### Calculated defect formation energy, maximum shift of a host atom and maximum gap near the Fermi level for point defects in crystals that contain carbon

Calculations with PBE in VASP provide the defect formation energy, maximum shift of a host atom and maximum gap near the Fermi level of the 8 point defects in crystals that contain carbon compiled below.

| crystal | crystal structure | defect | defect formation energy (eV) | max. shift of a host atom (Å) | max. gap near the Fermi level (eV) |
|---|---|---|---|---|---|
| Si7SnC8 | Pm | Si vacancy (site 4 of 7), cell of 31 atoms | 6.61 | 0.37 | 1.140 |
| Si5GeC6 | P3m1 | H interstitial, cell of 49 atoms | 2.61 | 0.62 | 1.185 |
| Li2CO3 | C2/c | O vacancy (3-fold site), cell of 35 atoms | 4.88 | 0.24 | 3.392 |
| HfC | P6_3mc | H interstitial, cell of 33 atoms | 0.30 | 0.17 | 0.696 |
| SiC | I-4m2 | C vacancy, +1% biaxial strain in the (001) plane, cell of 31 atoms | 4.13 | 0.08 | 1.286 |
| GeSiC2 | R3m | C vacancy (next to 3 Ge and 1 Si), cell of 27 atoms | 3.25 | 0.11 | 1.613 |
| Na2PtC2 | P-3m1 | Pt vacancy, cell of 29 atoms | 1.86 | 0.13 | 0.495 |
| HfTi2Si3C6 | P31m | Hf-on-Ti antisite, cell of 36 atoms | 0.36 | 0.10 | 1.099 |

The maximum gap near the Fermi level ranges from 0.495 eV for the Pt vacancy in Na2PtC2 to 3.392 eV for the O vacancy in Li2CO3. A higher defect formation energy generally goes with a larger maximum gap near the Fermi level in this set. Comparing the Si vacancy in Si7SnC8 with the C vacancy in GeSiC2 gives a counterexample. The defect formation energy of the Si vacancy in Si7SnC8 (6.61 eV) exceeds that of the C vacancy in GeSiC2 (3.25 eV), while the maximum gap near the Fermi level of the Si vacancy in Si7SnC8 (1.140 eV) is smaller than that of the C vacancy in GeSiC2 (1.613 eV). Only neutral defects are treated, and their energies are referenced to the pure elements, with which atoms are exchanged.